### On the maximum atomic spin moment, mean nearest-neighbour distance and lattice parameter c of crystals of space group R3 that contain bromine

This section records the maximum atomic spin moment, mean nearest-neighbour distance and lattice parameter c calculated for 10 crystals of space group R3 that contain bromine. All values came from rev-vdW-DF2 calculations carried out in VASP.

```
crystal     max. spin moment of an atom (μB)  mean nearest-neighbour distance (Å)  c (Å)
CrFeBr3F3                               3.81                                 2.16  16.09
CrNiBr3Cl3                              2.75                                 2.37  17.43
Cr2Br3Cl3                               2.88                                 2.41  17.66
CrFeBr3Cl3                              3.70                                 2.40  17.67
MnCrBr3Cl3                              3.64                                 2.41  17.71
MnFeBr6                                 3.58                                 2.50  17.97
VFeBr6                                  3.54                                 2.51  18.02
CrFeBr6                                 3.73                                 2.51  18.25
NiSnBr6                                 1.33                                 2.56  18.47
CrFeI3Br3                               3.58                                 2.59  18.85
```

The table showed a tendency for the lattice parameter c to be larger in crystals where the mean nearest-neighbour distance was larger. Compared with CrFeBr3Cl3, Cr2Br3Cl3 had a larger mean nearest-neighbour distance, 2.41 Å against 2.40 Å, and yet a smaller lattice parameter c, 17.66 Å against 17.67 Å, contrary to the tendency. The lattice parameter c ranged from 16.09 Å for CrFeBr3F3 to 18.85 Å for CrFeI3Br3.